This table gives 10 crystals of three elements and their bulk modulus and transverse speed of sound. All values come from revPBE+D3(BJ) calculations run in SIESTA 5.4.2.

| crystal | structure | bulk modulus (GPa) | transverse speed of sound (km/s) |
|---|---|---|---|
| In4AsP3 | P-43m | 63.49 | 2.41 |
| In2AsP | P-4m2 | 61.96 | 2.33 |
| H4NF | P6_3mc | 32.81 | 2.21 |
| ZnGeN2 | P3m1 | 140.51 | 3.30 |
| Rb2ICl | P4/mmm | 15.73 | 1.53 |
| In4As3P | P-43m | 58.55 | 2.20 |
| Mg3Se2S | I-4m2 | 51.88 | 2.16 |
| ZnSiN2 | P3m1 | 178.57 | 4.23 |
| In4SbP3 | P-43m | 59.01 | 2.28 |
| ZnSnN2 | P3m1 | 126.39 | 2.79 |

The table shows a tendency. The higher the transverse speed of sound, the higher the bulk modulus, in most cases. Compare H4NF and In4As3P. The transverse speed of sound is 2.21 km/s for H4NF and 2.20 km/s for In4As3P. The bulk modulus is 32.81 GPa for H4NF and 58.55 GPa for In4As3P. So H4NF has the higher transverse speed of sound but the lower bulk modulus. ZnSiN2 has the highest transverse speed of sound in the table (4.23 km/s). The lowest belongs to Rb2ICl (1.53 km/s).